The table lists the maximum gap near the Fermi level and maximum atomic spin moment of 6 point defects in crystals that contain silicon, calculated with HSE06@PBE in GPAW. Before these calculations, the structures were relaxed with a different method, PBE.

\begin{tabular}{lrrrr}
\hline
crystal & crystal structure & defect & max. gap near the Fermi level (eV) & max. spin moment of an atom (μB) \\
\hline
Ca3SiO5 & R3m & Na-doped, cell of 27 atoms & 3.079 & 0.30 \\
SiO2 & P3\_121 & N-doped, cell of 27 atoms & 3.546 & 0.28 \\
Ge2SiN4 & I-42d & Si vacancy, cell of 27 atoms & 1.368 & 0.26 \\
Si2N2O & Cmc2\_1 & Se-doped, cell of 30 atoms & 2.857 & 0.24 \\
Si2GeO6 & C2 & Ag-doped, cell of 36 atoms & 3.612 & 0.19 \\
Li4SiGeS6 & Cm & Mg-doped, cell of 36 atoms & 1.975 & 0.15 \\
\hline
\end{tabular}

For these crystals, knowing the maximum atomic spin moment says little about the maximum gap near the Fermi level. The maximum gap near the Fermi level ranges from 1.368 eV for the Si vacancy in Ge2SiN4 to 3.612 eV for Ag-doped Si2GeO6. On average, the maximum gap near the Fermi level is 2.318 eV for the 3 crystals that contain germanium and 3.161 eV for the rest.